## Crystals that contain titanium: degree of spin polarisation near the Fermi level, density of states near the Fermi level, formation energy and maximum atomic spin moment

For 15 crystals that contain titanium, we calculated degree of spin polarisation near the Fermi level, density of states near the Fermi level, formation energy and maximum atomic spin moment with PBE, using GPAW 26.7.0. The results are given in the following table.

```
crystal      structure  degree of spin polarisation (%)  DOS within 0.2 eV of the Fermi level (states/eV per atom)  formation energy (eV/atom)  max. spin moment of an atom (μB)
La2YTiO6          P3m1                            100.0                                                       0.22                      -3.106                             0.755
Ba2TiRuO6       P4/mmm                             18.3                                                       0.38                      -2.401                             0.466
TiCrS4            Cmmm                             73.4                                                       0.41                      -0.821                             2.168
RbTiSeO           Pmm2                             98.1                                                       0.45                      -1.532                             0.706
Hf2TiSe6          Immm                             62.5                                                       0.53                      -0.865                             0.502
CaTiBePb2       P4/nmm                             15.3                                                       0.54                       0.008                             0.857
Ti3Sn3S2O2          C2                              7.1                                                       0.60                      -1.014                             0.455
TiNbCoRu          P4mm                             25.1                                                       0.70                      -0.353                             1.282
TiMnP2           P-3m1                             16.6                                                       0.71                      -0.827                             2.303
TiAlCoPt          Pmmm                             26.7                                                       0.73                      -0.666                             0.911
TiAl4Mo           F222                              4.5                                                       0.94                      -0.177                             0.425
Ti2Co5NiMo2     P4/mmm                             11.4                                                       0.96                      -0.071                             1.348
TiHI          P6_3/mmc                             99.6                                                       0.99                      -0.079                             1.307
Ti2AlCu         P4/mmm                             12.6                                                       1.03                      -0.238                             0.334
TiCoCuRu          P4mm                             55.0                                                       1.10                      -0.131                             1.124
```

There is a general tendency for the density of states near the Fermi level to be higher in crystals whose formation energy is higher. Not every pair follows the rule. For CaTiBePb2 the formation energy is 0.008 eV/atom and for Ti2AlCu it is -0.238 eV/atom, yet the density of states near the Fermi level of CaTiBePb2 (0.54 states/eV per atom) is lower than that of Ti2AlCu (1.03 states/eV per atom). A further exception appears for TiCrS4 and Ti3Sn3S2O2. Here TiCrS4 has a higher formation energy, -0.821 eV/atom compared with -1.014 eV/atom, but a density of states near the Fermi level that is lower, 0.41 states/eV per atom compared with 0.60 states/eV per atom.